**Point defects in crystals that contain indium: change in volume per atom and maximum gap near the Fermi level**

For 10 point defects in crystals that contain indium, the change in volume per atom and maximum gap near the Fermi level below were calculated with PBEsol using GPAW.

| crystal | crystal structure | defect | change in volume (%) | max. gap near the Fermi level (eV) |
|---|---|---|---|---|
| AlInO3 | R3m | 25% Ge | −1.73 | 2.0 |
| MgIn2S4 | spinel | Br-doped, cell of 28 atoms | 1.71 | 1.6 |
| Al3InP4 | P-4m2 | Sn-doped, cell of 32 atoms | 0.12 | 1.4 |
| Al3InAs4 | Cm | 8.33% Zn | −0.32 | 1.1 |
| ScInN2 | I4_1/amd | 25% Cd | 0.22 | 1.1 |
| ZnIn2O4 | spinel | 25% Ge | −2.15 | 0.9 |
| InP | zinc blende | Lu-doped, cell of 32 atoms | 0.84 | 0.8 |
| AlInAsP | R3m | Mg-doped, −1.5% biaxial strain in the (0001) plane, cell of 28 atoms | 0.44 | 0.8 |
| AlInAs2 | P-4m2 | 12.5% Cd, +2.4% biaxial strain in the (001) plane | 0.03 | 0.6 |
| Ga3InP4 | P-43m | 12.5% Si | 0.99 | 0.5 |

Br-doped MgIn2S4 has the largest change in volume per atom in the table (1.71 %), ZnIn2O4 with 25% Ge the smallest change in volume per atom (−2.15 %). The maximum gap near the Fermi level and the change in volume per atom show no clear relation in this table.